**Distance to the site's neighbours and maximum gap near the Fermi level for antimony-doped crystals: calculated values**

The following table holds calculated values of the distance to the site's neighbours and maximum gap near the Fermi level for 10 antimony-doped crystals. The calculations were done with PBE in VASP 6.6.1.

| crystal | crystal structure | defect | mean distance to neighbours (Å) | max. gap near the Fermi level (eV) |
|---|---|---|---|---|
| CaBi2O4 | Imma | Sb-doped, cell of 28 atoms | 2.22 | 1.696 |
| Mg2SiGeN4 | Pc | Sb-doped, cell of 32 atoms | 2.10 | 2.203 |
| SiGe | Cm | Sb-doped, cell of 36 atoms | 2.64 | 0.485 |
| SiO2 | P4_2/mnm | Sb-doped, cell of 24 atoms | 2.05 | 2.062 |
| HfSi2SnO8 | I-4m2 | Sb-doped, cell of 48 atoms | 2.26 | 1.261 |
| Si | P6_3/mmc | Sb-doped, cell of 36 atoms | 2.59 | 0.430 |
| CaSnB2O6 | R-3 | Sb-doped, cell of 40 atoms | 2.16 | 2.045 |
| CaSnF6 | R-3 | Sb-doped, cell of 32 atoms | 2.05 | 3.215 |
| HfNiSn | half-Heusler | Sb-doped, cell of 24 atoms | 2.63 | 0.400 |
| Si3Ge3N8 | Imm2 | Sb-doped, cell of 28 atoms | 2.10 | 1.822 |

The distance to the site's neighbours and the maximum gap near the Fermi level broadly run in opposite directions: the crystals with a larger distance to the site's neighbours mostly have a smaller maximum gap near the Fermi level. Against this tendency, Sb-doped Mg2SiGeN4 has a larger distance to the site's neighbours than Sb-doped SiO2 (2.10 Å against 2.05 Å) and still a larger maximum gap near the Fermi level (2.203 eV against 2.062 eV).